Using FLEUR with PBEsol, we computed the degree of spin polarisation near the Fermi level and maximum atomic spin moment of 6 crystals that contain thulium, and the table reports the results. The column for the mean atomic mass is derived from the formula rather than from the calculations.

<table>
<tr><th>crystal</th><th>structure</th><th>degree of spin polarisation (%)</th><th>mean atomic mass (u)</th><th>max. spin moment of an atom (μB)</th></tr>
<tr><td>TmP</td><td>rock salt</td><td>92</td><td>100</td><td>1.53</td></tr>
<tr><td>TmAs</td><td>rock salt</td><td>92</td><td>122</td><td>1.50</td></tr>
<tr><td>TmSb</td><td>rock salt</td><td>92</td><td>145</td><td>1.44</td></tr>
<tr><td>TmAl3</td><td>Cu3Au type</td><td>88</td><td>62</td><td>1.33</td></tr>
<tr><td>TmAl2</td><td>cubic Laves</td><td>86</td><td>74</td><td>1.32</td></tr>
<tr><td>TmZn</td><td>CsCl type</td><td>85</td><td>117</td><td>1.30</td></tr>
</table>

The maximum atomic spin moment and the degree of spin polarisation near the Fermi level broadly rise together: a larger maximum atomic spin moment usually goes with a higher degree of spin polarisation near the Fermi level. The 3 crystals that have the rock-salt structure have a mean maximum atomic spin moment of 1.49 μB, the others one of 1.32 μB.